The calculations cover 11 films that contain copper. They were run with PBEsol in the unnamed code. The table collects the resulting surface energy and net spin moment per atom.

| crystal | crystal structure | film | surface energy (J/m²) | net moment per atom (μB) |
|---|---|---|---|---|
| Co2Ni2Cu(10-11) | R-3m | 8.5 Å | 2.678 | 0.943 |
| CoCuPt2(110) | Pmmm | 6.5 Å | 1.953 | 0.659 |
| CoCu3(001) | Cmcm | 7.0 Å | 2.118 | 0.395 |
| CoCu4(100) | C2/m | 14.6 Å | 2.093 | 0.294 |
| Sr2CoCu2S2O2(100) | I4/mmm | 5.7 Å | 0.951 | 0.258 |
| LiCu2F5(001) | Cmcm | 4.9 Å | 0.455 | 0.249 |
| La2CoCuO6(11-20) | R-3 | 8.2 Å | 1.022 | 0.247 |
| Nb2Cu3O8(010) | P-1 | 4.8 Å | 1.267 | 0.230 |
| Al5FeCu4(010) | C2/m | 6.0 Å | 1.649 | 0.175 |
| BaCuF4(010) | Cmc2_1 | 14.3 Å | 0.284 | 0.167 |
| Ba2CuP2O8(001) | C2/m | 13.2 Å | 0.329 | 0.077 |

Co2Ni2Cu(10-11) has the largest net spin moment per atom here, 0.943 μB. Ba2CuP2O8(001) has the smallest, 0.077 μB. Crystals with a higher surface energy mostly have a larger net spin moment per atom as well. This is a tendency, not a strict rule. Compare Al5FeCu4(010) with Sr2CoCu2S2O2(100). The surface energy of Al5FeCu4(010) is higher, 1.649 J/m² against 0.951 J/m². But the net spin moment per atom of Al5FeCu4(010) is smaller, 0.175 μB against 0.258 μB.